Crystals of two elements compared by formation energy and mean nearest-neighbour distance

Using GPAW 26.7.0 and the PW91 method, we computed the formation energy and mean nearest-neighbour distance for 10 crystals of two elements, and the table gathers them in one place. Unlike the other columns, the mean atomic mass requires no calculation of the crystal. The formula alone fixes it.

```
crystal               mean atomic mass (u)  formation energy (eV/atom)  mean nearest-neighbour distance (Å)
InC (P6_3/mmc)                       63.42                        1.35                                 2.23
Mg2Bi (antifluorite)                 85.86                       -0.08                                 3.09
Si3Ge5 (P-43m)                       55.93                        0.03                                 2.44
InCd (WC type)                      113.61                        0.04                                 3.26
PtSi (wurtzite)                     111.58                       -0.38                                 2.35
NbTe4 (P4/mcc)                      120.66                       -0.33                                 2.90
AlSb (wurtzite)                      74.37                       -0.21                                 2.69
FeCo3 (Cu3Au type)                   58.16                        0.01                                 2.51
VPb3 (Pm-3n)                        168.14                        0.46                                 3.10
NbN (WC type)                        53.46                       -1.20                                 2.23
```

Although InCd and PtSi share almost the same mean atomic mass, 113.61 u and 111.58 u, the mean nearest-neighbour distance of InCd is 3.26 Å and that of PtSi is 2.35 Å. As a rule of thumb, the mean nearest-neighbour distance follows the mean atomic mass here. A crystal whose mean atomic mass is higher mostly has a mean nearest-neighbour distance that is larger. Compare InC and Si3Ge5: the mean atomic mass is higher for InC (63.42 u, against 55.93 u), while the mean nearest-neighbour distance is smaller (2.23 Å, against 2.44 Å).